# Comparison of films that contain nitrogen by density of states near the Fermi level, work function and surface energy

The density of states near the Fermi level, work function and surface energy of 13 films that contain nitrogen follow, all computed in VASP with PBE.

```
crystal          crystal structure    film  DOS within 0.2 eV of the Fermi level (states/eV per atom)  work function (eV)  surface energy (J/m²)
TaW2N3(10-10)                P-62c   8.7 Å                                                       0.52                 4.4                   2.06
Sc2CN(110)                  P4/mmm   4.6 Å                                                       0.57                 4.1                   1.20
VBiN2F2(010)                  Cmmm   3.8 Å                                                       0.66                 5.2                   0.24
NbMoN2(11-20)                 P3m1   4.4 Å                                                       0.64                 3.8                   2.46
Nb2WCN2(11-20)                P3m1   5.9 Å                                                       0.63                 4.2                   2.99
ZrHfN(100)                  Pmn2_1   6.6 Å                                                       0.91                 3.1                   2.24
TaNbN(100)                  P4/nmm   7.9 Å                                                       0.73                 3.6                   2.35
ZrMoN2(11-20)                P-6m2   3.7 Å                                                       0.65                 3.1                   1.34
Hf5C2N3(100)                  R-3m   8.4 Å                                                       0.46                 4.8                   3.43
TaN(10-10)                   P-62m  10.6 Å                                                       0.45                 3.8                   3.28
ZrHf2CN2(10-10)              P-3m1  11.3 Å                                                       0.28                 3.8                   2.69
ZrTiN2(010)                   Pmmn   8.9 Å                                                       0.45                 2.4                   1.27
TaVN(100)                   P4/nmm   4.6 Å                                                       0.82                 3.9                   2.87
```

Knowing the density of states near the Fermi level of a crystal here says little about its surface energy. Averaged over the 4 crystals that contain carbon, the density of states near the Fermi level is 0.48 states/eV per atom. The others average 0.65 states/eV per atom. Of all entries, ZrHfN(100) has the highest density of states near the Fermi level, 0.91 states/eV per atom, and ZrHf2CN2(10-10) the lowest, 0.28 states/eV per atom.